The band gaps of crystals that contain germanium

In the table that follows, 11 crystals that contain germanium are listed together with their band gaps, as calculated with r2SCAN in VASP 6.6.1. All calculations were performed on structures that had been relaxed with rVV10 beforehand. The column of mean atomic masses is derived from the formulae and does not depend on the calculations.

| crystal | mean atomic mass (u) | band gap (eV) |
|---|---|---|
| Ge2SeS (Pmc2_1) | 64.1 | 1.334 |
| GeBi2Te4 (R-3m) | 143.0 | 0.749 |
| GeSb2Se4 (R-3m) | 90.3 | 0.000 |
| GeSnSe2S2 (P3m1) | 68.9 | 0.339 |
| GeSnSb4Te4Se4 (Cm) | 107.5 | 0.000 |
| Ge2TeS (Pmc2_1) | 76.2 | 0.954 |
| GePbSe2 (Pmc2_1) | 109.4 | 0.999 |
| GeBiSbS4 (R3m) | 75.9 | 0.274 |
| GaGe2SbTe5 (P3m1) | 108.3 | 0.000 |
| GeBi3SbSe7 (P3m1) | 114.5 | 0.421 |
| NbSi4Ge2C3 (P3m1) | 38.7 | 0.000 |

When the 5 crystals that contain antimony are taken separately, their band gaps average 0.139 eV. The other crystals average 0.729 eV. The values of the mean atomic mass are scattered without apparent order when they are set against the band gap.